### Calculated values of minimum direct gap and effective electron mass for crystals that contain cadmium

Calculations with WC, performed in GPAW, yield the minimum direct gap and effective electron mass of the 11 crystals that contain cadmium listed below. The crystal structures had previously been relaxed with PBE.

```
crystal,structure,minimum direct gap (eV),electron mass (mₑ)
Cd6Te5S,Cm,0.34,0.048
ZnCdTe2,R3m,0.51,0.052
ZnCd4HgS6,Cm,0.65,0.085
MgCd5Se3S3,P3m1,0.66,0.092
MgZnCdO3,P3m1,0.95,0.188
TiTl2CdTe4,I-42m,1.00,0.397
MgCd2Se2S,Imm2,1.03,0.117
CdZnS2,P3m1,1.14,0.130
Cd2PbSe2S,Imm2,1.66,0.367
CdPbS2,P3m1,1.78,0.406
Sc2GaInCd2O8,C2/m,1.79,0.248
```

Of all crystals listed, CdPbS2 has the largest effective electron mass (0.406 mₑ) and Cd6Te5S the smallest (0.048 mₑ). The effective electron mass and the minimum direct gap tend to rise together across the table. An exception is MgZnCdO3 compared with MgCd2Se2S. Although MgZnCdO3 has the larger effective electron mass, 0.188 mₑ against 0.117 mₑ, its minimum direct gap of 0.95 eV is smaller than the 1.03 eV of MgCd2Se2S. The mean effective electron mass is 0.114 mₑ over the 4 crystals that contain zinc and 0.239 mₑ over the remaining ones.